The following table gives the electron affinity and minimum direct gap for 13 films with (110) faces. The values are results of PBE+D3(BJ) calculations run in GPAW. Prior to these calculations, the structures had been relaxed with PBEsol.

<table>
<tr><th>crystal</th><th>crystal structure</th><th>film</th><th>electron affinity (eV)</th><th>minimum direct gap (eV)</th></tr>
<tr><td>AlP(110)</td><td>zinc blende</td><td>17.4 Å</td><td>4.582</td><td>1.54</td></tr>
<tr><td>InCuSe2(110)</td><td>I-42d</td><td>8.2 Å</td><td>4.313</td><td>0.68</td></tr>
<tr><td>GaSb(110)</td><td>zinc blende</td><td>17.3 Å</td><td>4.010</td><td>0.60</td></tr>
<tr><td>GaCuSe2(110)</td><td>I-42d</td><td>7.9 Å</td><td>3.946</td><td>1.16</td></tr>
<tr><td>MgCdTe2(110)</td><td>I-42d</td><td>9.1 Å</td><td>3.552</td><td>2.03</td></tr>
<tr><td>ZnBeO2(110)</td><td>I-42d</td><td>9.0 Å</td><td>3.543</td><td>2.90</td></tr>
<tr><td>AlSb(110)</td><td>zinc blende</td><td>4.4 Å</td><td>3.507</td><td>1.66</td></tr>
<tr><td>SiO2(110)</td><td>C222_1</td><td>4.3 Å</td><td>2.809</td><td>5.51</td></tr>
<tr><td>NaI(110)</td><td>rock salt</td><td>4.5 Å</td><td>2.327</td><td>3.47</td></tr>
<tr><td>CsKS(110)</td><td>half-Heusler</td><td>13.7 Å</td><td>1.477</td><td>1.85</td></tr>
<tr><td>C(110)</td><td>diamond</td><td>7.5 Å, H-capped</td><td>1.052</td><td>2.15</td></tr>
<tr><td>CsCl(110)</td><td>CsCl type</td><td>5.7 Å</td><td>1.043</td><td>4.41</td></tr>
<tr><td>KF(110)</td><td>rock salt</td><td>20.6 Å</td><td>0.898</td><td>4.71</td></tr>
</table>

As a rule, though not without exceptions, a larger electron affinity is accompanied by a smaller minimum direct gap. Against this tendency, ZnBeO2(110) has a larger electron affinity than CsKS(110) (3.543 eV and 1.477 eV) but a larger minimum direct gap (2.90 eV and 1.85 eV).